Electron affinity and mean nearest-neighbour distance in a set of sheets that contain germanium

Here are 8 sheets that contain germanium. For each one the table gives the electron affinity and mean nearest-neighbour distance. These are calculated values, from rev-vdW-DF2 runs in Quantum ESPRESSO 7.5.

```
crystal,form,electron affinity (eV),mean nearest-neighbour distance (Å)
GeC,"turned 180°, C over Ge",3.266,1.8646
Ge2SeS,2 layers,3.704,2.4772
GeS,4 layers,3.800,2.4484
GeSe,3 layers,3.818,2.5650
GeSnS3,single layer,4.032,2.3138
GeSnSe2,single layer,4.117,2.6225
GeBi2Te4,"parallel, Te over Bi",4.382,3.0403
GeTe,2 layers,4.793,2.7701
```

GeBi2Te4 has the largest mean nearest-neighbour distance in the table, at 3.0403 Å. GeC has the smallest mean nearest-neighbour distance, at 1.8646 Å. On the whole, a crystal with a larger electron affinity also has a larger mean nearest-neighbour distance. This is a tendency, not a law. GeSnS3 is an exception. Its electron affinity is larger than that of Ge2SeS (4.032 eV against 3.704 eV). Yet its mean nearest-neighbour distance is smaller: 2.3138 Å against 2.4772 Å.